Listed below are the Young's modulus and elastic constant C13 of 10 crystals that contain aluminium, as calculated in VASP with r2SCAN+rVV10.

```
crystal            Young's modulus (GPa)  C13 (GPa)
Al2Ru (I4/mmm)                    335.24     120.53
Al3As2P (I-4m2)                   118.06      61.52
Al3P2N (P3m1)                     141.83      60.16
Al3SbAs2 (I-4m2)                   99.48      52.48
Al3AsP2 (P3m1)                    124.56      44.33
InAlSb2 (P-4m2)                    68.17      39.69
AlGa2SbP2 (P3m1)                  113.27      36.40
AlGa2SbAs2 (P3m1)                  98.44      32.74
AlTlSe2 (I4/mcm)                   46.74      18.63
Al4Se3S (P3m1)                     47.41       6.78
```

Crystals with a higher elastic constant C13 tend to have a higher Young's modulus as well, although the relation is not strict. Compared with Al3P2N, Al3As2P has the higher elastic constant C13 (61.52 GPa against 60.16 GPa) and nevertheless the lower Young's modulus (118.06 GPa against 141.83 GPa), contrary to the tendency.